# Calculated values of mean nearest-neighbour distance, formation energy and density for crystals that contain iridium

Using RPBE in GPAW, we calculated the mean nearest-neighbour distance, formation energy and density of 10 crystals that contain iridium, which the table below summarizes.

```
crystal,structure,mean nearest-neighbour distance (Å),formation energy (eV/atom),density (g/cm³)
IrMo,P-3m1,2.728,0.0962,15.521
AlCuIr,half-Heusler,2.487,0.0415,9.913
LaIrSi3,I4mm,2.566,-0.8134,7.403
ScIrSi3,I4mm,2.472,-0.5877,6.362
NiIrSi2,P4mm,2.387,-0.4481,9.675
CuIr,CsCl type,2.600,0.3301,15.700
CuIr,R-3m,2.675,0.1053,15.460
IrMo,CsCl type,2.731,0.3132,15.257
IrMo,R-3m,2.767,-0.1184,15.753
PdIr,WC type,2.756,0.1903,16.425
```

Crystals with a higher density tend to have a higher formation energy as well. IrMo (R-3m) departs from this trend. Its density is higher than that of IrMo (CsCl type) (15.753 g/cm³ against 15.257 g/cm³), yet its formation energy is lower (-0.1184 eV/atom against 0.3132 eV/atom).

PdIr and CuIr (CsCl type) likewise do not follow the tendency. The density is higher for PdIr (16.425 g/cm³) than for CuIr (CsCl type) (15.700 g/cm³), whereas the formation energy is lower for PdIr (0.1903 eV/atom) than for CuIr (CsCl type) (0.3301 eV/atom). Of the crystals in the table, CuIr (CsCl type) has the highest formation energy (0.3301 eV/atom) and LaIrSi3 the lowest formation energy (-0.8134 eV/atom).